This covers 12 point defects in crystals that contain selenium. For each one the table gives distance to the site's neighbours and change in volume per atom, calculated with r2SCAN+D3(BJ) in the unnamed code.

```
crystal      crystal structure                                                                  defect  mean distance to neighbours (Å)  change in volume (%)
Hf3WSe8                   Pmm2                                               S-doped, cell of 24 atoms                           2.5371                  -0.6
WSe2                  P6_3/mmc                                              Li-doped, cell of 54 atoms                           2.5818                   0.5
NbW2Se2S4                   Cm                                              Br-doped, cell of 27 atoms                           2.5852                   1.6
Ga4Te3Se                 P-3m1                                              Sb-doped, cell of 48 atoms                           2.5874                  -0.9
Ga2Tl2TeSe3                R3m                                                                16.7% Sb                           2.6047                   0.3
Cu2ZnSnSe4                 I-4                                              In-doped, cell of 32 atoms                           2.6100                   4.1
InSe                     P-6m2                                              Cd-doped, cell of 32 atoms                           2.6679                  -0.9
Hf2TeSe2S                 P3m1                                                                  25% Br                           2.7691                  -1.2
Ga3InTeSe3                P3m1                                                                16.7% Bi                           2.7946                   2.4
AlCuSeS                     Cm  Br-doped, −2.25% biaxial strain in the (11-20) plane, cell of 36 atoms                           2.8579                   0.1
MoSe2                 P6_3/mmc                                                                  25% Ca                           2.8728                   5.7
ZrSe3                   P2_1/m                                                                4.17% Bi                           3.0736                  -0.7
```

I looked for a relation between distance to the site's neighbours and change in volume per atom. In this table there isn't a clear one.